The following table contains calculated values of density and volume per atom for 7 crystals that contain aluminium. The calculations were carried out in UPET 0.3.1 with PET-MAD-S 1.6+D3(BJ). It should be kept in mind that the mean atomic mass follows from the formula and is not a result of the calculations.

| crystal | structure | density (g/cm³) | volume per atom (Å³) | mean atomic mass (u) |
|---|---|---|---|---|
| GaAlSb2 | P-4m2 | 4.908 | 28.78 | 85.06 |
| AlIn3Sb2P2 | Amm2 | 4.982 | 28.20 | 84.61 |
| Al4TeSeS2 | P3m1 | 3.199 | 24.57 | 47.33 |
| GaAlAs2 | P-4m2 | 4.545 | 22.52 | 61.64 |
| GaAlP2 | P-4m2 | 3.278 | 20.09 | 39.66 |
| AlAuF4 | Cmmm | 6.122 | 13.56 | 49.99 |
| ScAlInN3 | Cc | 4.830 | 13.11 | 38.13 |

The largest volume per atom in the table is found for GaAlSb2 (28.78 Å³), and the smallest volume per atom for ScAlInN3 (13.11 Å³). When the crystals are compared in pairs, the one with the larger volume per atom usually also has the higher mean atomic mass. Not all crystals follow the trend, as Al4TeSeS2 and GaAlAs2 show. The volume per atom is larger for Al4TeSeS2 (24.57 Å³ versus 22.52 Å³), but the mean atomic mass of Al4TeSeS2, 47.33 u, is lower than that of GaAlAs2, 61.64 u.